The entries in the table are the minimum optical phonon frequency and mean nearest-neighbour distance of 11 crystals that contain oxygen, computed with PBEsol in VASP. The mean atomic mass is simply obtained from the formula, whereas the other values come from the calculations.

| crystal | mean atomic mass (u) | min. optical phonon at Γ (cm⁻¹) | mean nearest-neighbour distance (Å) |
|---|---|---|---|
| HfCdO3 (R3c) | 67.8 | 81.4 | 2.082 |
| Sb2O3 (P-3m1) | 58.3 | -145.4 | 2.255 |
| LaYO3 (P2_1/m) | 55.2 | 91.8 | 2.273 |
| LaAl2BiO6 (I-42m) | 49.8 | -122.8 | 2.016 |
| Ca3PbO4 (C2/m) | 48.9 | 72.8 | 2.377 |
| AlInCu2O4 (P2/m) | 41.6 | 53.8 | 1.884 |
| NbFeO4 (Cmmm) | 35.5 | 69.2 | 1.981 |
| ZrTi2O6 (P-3m1) | 31.4 | -124.1 | 2.044 |
| TiSi2SnO8 (Immm) | 29.2 | 120.8 | 1.833 |
| MgZrAl2O6 (Imm2) | 26.5 | -108.8 | 1.909 |
| B6O (R-3m) | 11.6 | 370.7 | 1.575 |

The mean atomic mass and the mean nearest-neighbour distance go roughly hand in hand: a higher mean atomic mass usually comes with a larger mean nearest-neighbour distance. HfCdO3 and Ca3PbO4 show that the rule can fail. The mean atomic mass is higher for HfCdO3 (67.8 u) than for Ca3PbO4 (48.9 u), whereas the mean nearest-neighbour distance is smaller for HfCdO3 (2.082 Å) than for Ca3PbO4 (2.377 Å). The largest mean nearest-neighbour distance in the table belongs to Ca3PbO4 (2.377 Å), the smallest to B6O (1.575 Å).

The phonon frequencies are collected in the table. Following common practice, an imaginary frequency is written with a negative sign, and its presence means that this form of the structure is not stable.